Crystals that contain gallium: linear thermal expansion coefficient at 300 K and elastic constant C13

The table below gives the linear thermal expansion coefficient at 300 K and elastic constant C13 of 6 crystals that contain gallium. All values were obtained from PBEsol calculations carried out in VASP 6.6.1.

| crystal | structure | linear thermal expansion at 300 K (×10⁻⁶/K) | C13 (GPa) |
|---|---|---|---|
| Ga2Se3 | R-3c | 13.3 | 43.78 |
| GaAlN2 | P-4m2 | 3.4 | 152.83 |
| Ga2CdS4 | I-4 | 7.9 | 34.64 |
| Al2GaSb2P | P3m1 | 4.3 | 32.20 |
| GaInP2 | P3m1 | 4.6 | 37.05 |
| AgGaS2 | I-42d | 5.5 | 62.64 |

At 13.3 ×10⁻⁶/K, the linear thermal expansion coefficient at 300 K of Ga2Se3 is the largest in the set. The smallest value, 3.4 ×10⁻⁶/K, belongs to GaAlN2. For the crystals in the table, the linear thermal expansion coefficient at 300 K and the elastic constant C13 appear to be unrelated.